The table lists mean nearest-neighbour distance, formation energy and density for 6 crystals that contain tantalum, calculated with r2SCAN in GPAW.

\begin{tabular}{lrrr}
\hline
crystal & mean nearest-neighbour distance (Å) & formation energy (eV/atom) & density (g/cm³) \\
\hline
TaSi3C4 (Cm) & 1.7896 & 0.4503 & 5.994 \\
Ta2Nb2VMoN6 (P-6) & 2.0550 & -1.1007 & 9.834 \\
Ta2Nb2CN3 (P4/mmm) & 2.2084 & -0.9756 & 11.576 \\
Ta3SiGe4 (P-43m) & 2.4625 & 0.8431 & 7.388 \\
TaNbAs4 (P2/m) & 2.6049 & -0.5857 & 8.748 \\
Ta3Al5 (P4/mmm) & 2.8000 & -0.2815 & 8.685 \\
\hline
\end{tabular}

Of all entries, Ta3SiGe4 has the highest formation energy, 0.8431 eV/atom, and Ta2Nb2VMoN6 the lowest formation energy, -1.1007 eV/atom. The table shows a tendency for the formation energy to be lower in crystals whose density is higher. An exception is Ta2Nb2CN3: its density is higher than that of Ta2Nb2VMoN6 (11.576 g/cm³ against 9.834 g/cm³), but its formation energy is higher (-0.9756 eV/atom against -1.1007 eV/atom).